Crystals that contain zirconium: minimum direct gaps

The table lists the minimum direct gaps of 11 crystals that contain zirconium, calculated with PBE+rVV10L in VASP. The geometries are those obtained from an earlier relaxation with PBE. The mean atomic mass is not a calculated result but follows directly from the chemical formula.

| crystal | structure | minimum direct gap (eV) | mean atomic mass (u) |
|---|---|---|---|
| ZrSiO4 | I4_1/a | 4.259 | 30.55 |
| Zr3HfO8 | I-42m | 4.254 | 48.35 |
| Zr3SnO8 | I-42m | 3.749 | 43.36 |
| BaCaZr2O6 | Amm2 | 3.718 | 45.59 |
| BaCaZr2O6 | P4/mmm | 3.519 | 45.59 |
| Zr3TiO8 | I-42m | 3.433 | 37.46 |
| BaCaZr2O6 | Cmmm | 3.305 | 45.59 |
| ZrTi2Pb3O9 | Cmm2 | 2.893 | 63.50 |
| Ba2ZrPbO6 | Fm-3m | 2.047 | 66.91 |
| ZrZnCu2S4 | I-4 | 1.353 | 51.49 |
| ZrRuN2 | R-3m | 0.706 | 55.08 |

Of all entries, ZrSiO4 has the largest minimum direct gap, at 4.259 eV, and ZrRuN2 the smallest, at 0.706 eV. The mean atomic mass and the minimum direct gap largely run in opposite directions: the larger the minimum direct gap, the lower the mean atomic mass in most cases.

One deviation is found for Zr3HfO8 and Zr3TiO8. The minimum direct gap is 4.254 eV for Zr3HfO8 and 3.433 eV for Zr3TiO8, while the mean atomic mass is 48.35 u and 37.46 u, so the mean atomic mass of Zr3HfO8 is higher despite its larger minimum direct gap. Another exception is given by ZrTi2Pb3O9 and ZrZnCu2S4. Although the minimum direct gap of ZrTi2Pb3O9 is larger than that of ZrZnCu2S4 (2.893 eV against 1.353 eV), the mean atomic mass of ZrTi2Pb3O9 is higher (63.50 u against 51.49 u). ZrSiO4 and Zr3HfO8 have nearly the same minimum direct gap (4.259 eV and 4.254 eV), but clearly different values of the mean atomic mass (30.55 u and 48.35 u).